For each of 7 films that contain tin, the table shows the minimum direct gap and surface energy. These are calculated values (PBE, VASP 6.6.1).

| crystal | crystal structure | film | minimum direct gap (eV) | surface energy (J/m²) |
|---|---|---|---|---|
| SnTe(001) | rock salt | 16.0 Å | 0.4 | 0.162 |
| SnSiO4(100) | P2_1 | 13.9 Å | 2.5 | 0.343 |
| Sn2SeS(100) | Pmn2_1 | 6.2 Å | 0.9 | 0.361 |
| SnSe(001) | rock salt | 9.0 Å | 0.4 | 0.213 |
| Sn3Te2Se(11-20) | P-3m1 | 8.9 Å | 0.7 | 0.196 |
| HfSnO4(010) | Cmmm | 13.8 Å | 1.8 | 1.076 |
| Si5SnC6(10-10) | P31m | 9.5 Å | 2.2 | 2.369 |

- As a rule, a larger minimum direct gap comes with a higher surface energy here, with some exceptions.
- The tendency does not hold for SnSiO4(100) and HfSnO4(010). With 2.5 eV, SnSiO4(100) has a larger minimum direct gap than HfSnO4(010) (1.8 eV), while its surface energy, 0.343 J/m², is lower than that of HfSnO4(010) (1.076 J/m²).
- Crystals that contain selenium (3 of them) average 0.7 eV in minimum direct gap, against 1.7 eV for the remainder.